**Crystals that contain phosphorus, calculated density and bulk modulus**

Density and bulk modulus were calculated for 14 crystals that contain phosphorus with PET-OMat-S in UPET and are collected below.

| crystal | density (g/cm³) | bulk modulus (GPa) |
|---|---|---|
| BaEuNi4P4 (C2/m) | 6.2 | 71.8 |
| Si3P4 (P31c) | 2.4 | 63.2 |
| Al6As5P (P31m) | 3.4 | 67.3 |
| Al5Sb3AsP (R3m) | 3.7 | 55.8 |
| MnFeP2 (Pmn2_1) | 6.3 | 177.4 |
| Cr3P (I-42m) | 6.8 | 221.7 |
| Sr2AgAuP2 (P-6m2) | 6.3 | 60.4 |
| Mn2AsP (P2_1/c) | 6.8 | 156.4 |
| Cd2Ge2BiAs2P (C2) | 5.7 | 46.7 |
| InCuPI (I2_12_12_1) | 5.0 | 37.1 |
| CrFeBP (Pmn2_1) | 6.4 | 225.1 |
| W2P3N (Cm) | 8.9 | 172.3 |
| Li4P3C2N (Amm2) | 1.3 | 23.3 |
| Al3AsP2 (Cm) | 2.8 | 77.3 |

Range of bulk modulus: from 23.3 GPa for Li4P3C2N to 225.1 GPa for CrFeBP. In most rows a higher density goes with a higher bulk modulus.

Sr2AgAuP2 and Al3AsP2 go against the trend. Density: 6.3 g/cm³ and 2.8 g/cm³. Bulk modulus: 60.4 GPa and 77.3 GPa, so the bulk modulus of Sr2AgAuP2 is lower. Another exception: the density of InCuPI is higher than that of Si3P4 (5.0 g/cm³ vs. 2.4 g/cm³), yet the bulk modulus of InCuPI is lower (37.1 GPa vs. 63.2 GPa).